Crystals that contain iridium and their calculated volume per atom and density

Using r2SCAN in VASP, we obtain the volume per atom and density of 13 crystals that contain iridium. The table below lists the results. The column for mean atomic mass comes from the formula alone and not from the calculations.

```
crystal,volume per atom (Å³),mean atomic mass (u),density (g/cm³)
V3Ir (Pm-3n),13.493,86.26,10.6
PdIrSi2 (Pmn2_1),14.505,88.70,10.2
YIr5 (P6/mmm),17.274,175.00,16.8
MgIr2Ge (Heusler),14.113,120.34,14.2
ZrIr (CsCl type),17.919,141.72,13.1
PdPtIr2Si4 (Pm),14.616,99.78,11.3
PtIr5W6 (Pmm2),14.999,188.27,20.8
NiIrSiGe (Pmc2_1),13.791,87.91,10.6
CrIr3 (Cu3Au type),13.864,157.16,18.8
Ca2IrO4 (Cmce),12.731,48.05,6.3
V2Ir3Ru3 (R-3m),13.688,122.72,14.9
IrRuO4 (I4_1md),10.591,59.55,9.3
PtIrRuW (Pmm2),14.633,168.05,19.1
```

The table shows a general tendency for the density to increase along with the mean atomic mass, although not in every case. An exception is PdIrSi2: its mean atomic mass of 88.70 u is higher than that of V3Ir (86.26 u), while its density of 10.2 g/cm³ is lower than that of V3Ir (10.6 g/cm³). Density equals mean atomic mass over volume per atom. For PdIrSi2 the volume term is 14.505 Å³, for V3Ir it is 13.493 Å³, and this larger volume makes PdIrSi2 the less dense crystal despite its heavier atoms. PtIr5W6 has the highest density in the table, 20.8 g/cm³, and Ca2IrO4 has the lowest, 6.3 g/cm³.